Electron affinity and minimum direct gap of films with (110) faces

Each row is one of 13 films with (110) faces. The columns give the electron affinity and minimum direct gap. These were calculated in GPAW with MS2. The structures come from an earlier relaxation with PBEsol.

\begin{tabular}{lrrrr}
\hline
crystal & crystal structure & film & electron affinity (eV) & minimum direct gap (eV) \\
\hline
Cs2SiF6(110) & Fm-3m & 9.4 Å & 1.0 & 7.016 \\
CsLi2Cl3(110) & Cmcm & 21.9 Å & 1.1 & 6.112 \\
CsCl(110) & rock salt & 14.6 Å & 0.8 & 4.871 \\
LiAgCl2(110) & P4/mmm & 5.3 Å & 3.4 & 3.076 \\
GeS2(110) & I-42d & 9.8 Å & 4.5 & 2.361 \\
ZnSe(110) & zinc blende & 17.9 Å & 3.8 & 1.986 \\
GaP(110) & zinc blende & 13.5 Å & 4.4 & 1.887 \\
Ga2AsP(110) & – & 8 Å, P at the surface & 4.1 & 1.730 \\
GaAs(110) & zinc blende & 16.0 Å & 4.1 & 1.224 \\
PbS(110) & rock salt & 12.5 Å & 3.5 & 1.135 \\
GeSn(110) & zinc blende & 10.8 Å, H-capped & 3.8 & 0.841 \\
InAs(110) & zinc blende & 12.9 Å & 4.2 & 0.805 \\
In2BN3(110) & – & 11 Å, B at the surface & 5.8 & 0.612 \\
\hline
\end{tabular}

- The minimum direct gap ranges from 0.612 eV for In2BN3(110) to 7.016 eV for Cs2SiF6(110).
- Crystals with a larger electron affinity mostly have a smaller minimum direct gap.
- GeS2(110) is an exception. Its electron affinity is larger than that of GeSn(110) (4.5 eV against 3.8 eV). But its minimum direct gap is larger: 2.361 eV against 0.841 eV.
- The mean minimum direct gap is 6.000 eV for the crystals that contain caesium. There are 3 of them. The mean for all other crystals is 1.566 eV.